Minimum direct gaps of crystals of space group Cm that contain oxygen

The table lists minimum direct gaps for 8 crystals of space group Cm that contain oxygen, calculated with AM05 in SIESTA. The geometries were taken from an earlier relaxation with r2SCAN. The mean atomic mass needs no calculation, since the formula already fixes it.

| crystal | minimum direct gap (eV) | mean atomic mass (u) |
|---|---|---|
| ZrTiSnPb3O9 | 2.8 | 68 |
| Ti2SnPb3O9 | 2.6 | 65 |
| HfSnO4 | 2.8 | 60 |
| Al2Cd3SnO8 | 1.0 | 46 |
| Zn3Al2SnO8 | 1.9 | 35 |
| Zn6Al3GaO12 | 1.7 | 33 |
| Mg2Zn3O5 | 1.7 | 32 |
| Mg3Al2SnO8 | 3.0 | 27 |

No crystal here exceeds the minimum direct gap of Mg3Al2SnO8, which is 3.0 eV, and none falls below that of Al2Cd3SnO8, which is 1.0 eV. The minimum direct gaps do not follow the mean atomic masses in any recognisable pattern.